This page collects calculated surface energy and ionisation energy for 14 films that contain carbon. The calculations used PBE in GPAW.

| crystal | crystal structure | film | surface energy (J/m²) | ionisation energy (eV) |
|---|---|---|---|---|
| HfTi2Si3C6(010) | Cm | 4.8 Å | 1.976 | 4.191 |
| TaSiC2(11-20) | P6_3mc | 6.4 Å | 1.793 | 4.206 |
| Si2C(100) | Imm2 | 8.0 Å | 1.560 | 5.180 |
| HfSiC2(11-20) | P6_3mc | 6.6 Å | 1.302 | 3.668 |
| Si4GeC3(010) | Cm | 6.4 Å | 0.930 | 4.872 |
| Si5SnC2(010) | Cm | 3.6 Å | 0.817 | 5.022 |
| TaWCO(11-20) | P3m1 | 6.1 Å | 0.742 | 4.074 |
| CaCN2(11-20) | R-3m | 5.6 Å | 0.660 | 4.140 |
| Si3Ge4C(11-20) | P3m1 | 3.8 Å | 0.621 | 4.862 |
| SrCO3(001) | Pnma | 12.8 Å | 0.562 | 4.490 |
| Li3LaSeC(11-20) | P3m1 | 8.1 Å | 0.484 | 3.224 |
| Ge2SnPb3C2(11-20) | P3m1 | 4.1 Å | 0.386 | 4.527 |
| ZnGeSeC(11-20) | R3m | 3.5 Å | 0.359 | 5.164 |
| AlAuC2N4(010) | C2/m | 7.9 Å | 0.111 | 5.652 |

We see no clear pattern between ionisation energy and surface energy in this set.